Table of density of states near the Fermi level, elastic constant C44 and Fermi velocity for crystals of the Cu3Au type

I ran r2SCAN calculations in the unnamed plane-wave code for 9 crystals of the Cu3Au type. The table gives their density of states near the Fermi level, elastic constant C44 and Fermi velocity.

| crystal | DOS within 0.2 eV of the Fermi level (states/eV per atom) | C44 (GPa) | mean Fermi velocity (×10⁵ m/s) |
|---|---|---|---|
| PdPt3 | 1.69 | 77 | 3.11 |
| Ni3Pd | 1.26 | 112 | 2.95 |
| InPt3 | 0.72 | 89 | 4.15 |
| AlPt3 | 0.65 | 122 | 4.02 |
| GaPt3 | 0.64 | 103 | 3.63 |
| LuGa3 | 0.36 | 43 | 8.25 |
| Cd3Cu | 0.30 | 17 | 12.52 |
| YAl3 | 0.29 | 70 | 8.56 |
| Zn3Au | 0.24 | 25 | 13.03 |

Crystals with a higher elastic constant C44 mostly have a lower Fermi velocity. It is a tendency, not a strict rule. AlPt3 is one case that doesn't fit. Its elastic constant C44 of 122 GPa is higher than the 77 GPa of PdPt3. Its Fermi velocity of 4.02 ×10⁵ m/s is higher than the 3.11 ×10⁵ m/s of PdPt3. Moving one element down its group, we get AlPt3 122 GPa, GaPt3 103 GPa, InPt3 89 GPa. The elastic constant C44 is lower at each step. AlPt3 comes out with the highest elastic constant C44, 122 GPa. At the other end is Cd3Cu, with 17 GPa. Averaged over the 4 crystals that contain platinum, the elastic constant C44 is 98 GPa. For the rest it is 53 GPa.